**A table of calculated density of states near the Fermi level, Fermi velocity and maximum atomic spin moment for crystals of two elements**

The table lists the density of states near the Fermi level, Fermi velocity and maximum atomic spin moment of 12 crystals of two elements, calculated with r2SCAN in GPAW. The crystal structures had been relaxed with PBE before these calculations.

```
crystal             DOS within 0.2 eV of the Fermi level (states/eV per atom)  mean Fermi velocity (×10⁵ m/s)  max. spin moment of an atom (μB)
Mn3Al (Fm-3m)                                                             0.7                            2.42                             2.842
Ni3Pt (Cu3Au type)                                                        1.2                            2.96                             0.949
VAg3 (Cu3Au type)                                                         0.5                            3.84                             2.670
HfV (CsCl type)                                                           0.6                            4.11                             2.041
CoCu (I4_1/amd)                                                           0.7                            3.63                             1.950
MnO2 (fluorite)                                                           0.3                            3.46                             3.425
BeCo (CsCl type)                                                          0.9                            3.63                             0.555
AlNi3 (Cu3Au type)                                                        0.6                            3.16                             0.382
Fe3Pd (Cu3Au type)                                                        1.0                            3.12                             3.041
CoPd (WC type)                                                            0.9                            3.60                             2.170
TiAg3 (Cu3Au type)                                                        1.0                            3.42                             1.282
FePd (CsCl type)                                                          1.1                            3.48                             3.297
```

The maximum atomic spin moment ranged from 0.382 μB for AlNi3 to 3.425 μB for MnO2. We found no systematic connection between the density of states near the Fermi level and the maximum atomic spin moment here. A mean maximum atomic spin moment of 2.836 μB was found for the 3 crystals that contain palladium, and one of 1.788 μB for the rest.